To get a feel for how such data can be read, we start from a table of 10 point defects in crystals that contain arsenic. Their defect formation energy, maximum shift of a host atom and outward shift of the neighbours were calculated with PET-OMAD-S+D3(BJ) in UPET 0.3.1.

| crystal | crystal structure | defect | defect formation energy (eV) | max. shift of a host atom (Å) | mean outward shift of neighbours (Å) |
|---|---|---|---|---|---|
| AlGa2AsP2 | P3m1 | Al-on-Ga antisite (next to 3 As and 1 P), cell of 24 atoms | −0.17 | 0.013 | 0.00 |
| Ga3AlAs4 | P3m1 | Al-on-Ga antisite (site 1 of 3), cell of 32 atoms | −0.17 | 0.004 | 0.00 |
| PtSbAs | P2_13 | Sb-on-As antisite, cell of 48 atoms | 0.20 | 0.117 | 0.09 |
| AlIn5As6 | Cm | As-on-In antisite (site 1 of 5), cell of 36 atoms | 1.54 | 0.104 | −0.08 |
| Ga4As3P | Amm2 | P-on-Ga antisite (next to 4 As), −1.5% biaxial strain in the (001) plane, cell of 48 atoms | 1.69 | 0.060 | −0.06 |
| In2AsP | Pm | As vacancy (site 2 of 3), cell of 23 atoms | 2.21 | 0.666 | −0.26 |
| AlAs | Pa-3 | Al vacancy, cell of 31 atoms | 2.62 | 0.369 | −0.10 |
| Al4SbAs2P | Pm | Al vacancy (next to 3 As and 1 Sb), cell of 31 atoms | 2.66 | 0.835 | −0.34 |
| Ga2SbAs | P-4m2 | As vacancy, cell of 31 atoms | 2.72 | 0.579 | −0.52 |
| AlGa2As3 | Cmc2_1 | Al vacancy, cell of 23 atoms | 3.54 | 0.363 | −0.25 |

There is a clear inverse trend between the defect formation energy and the outward shift of the neighbours. On the whole, the crystals with a higher defect formation energy show a smaller outward shift of the neighbours. An exception can be found in the Al vacancy in AlGa2As3 and the Al vacancy in Al4SbAs2P. With 3.54 eV, the Al vacancy in AlGa2As3 has a higher defect formation energy than the Al vacancy in Al4SbAs2P with 2.66 eV, yet its outward shift of the neighbours (−0.25 Å) is larger than the outward shift of the neighbours of the Al vacancy in Al4SbAs2P (−0.34 Å).

The defects considered are neutral, and each energy is given for atoms that are exchanged with the pure elements.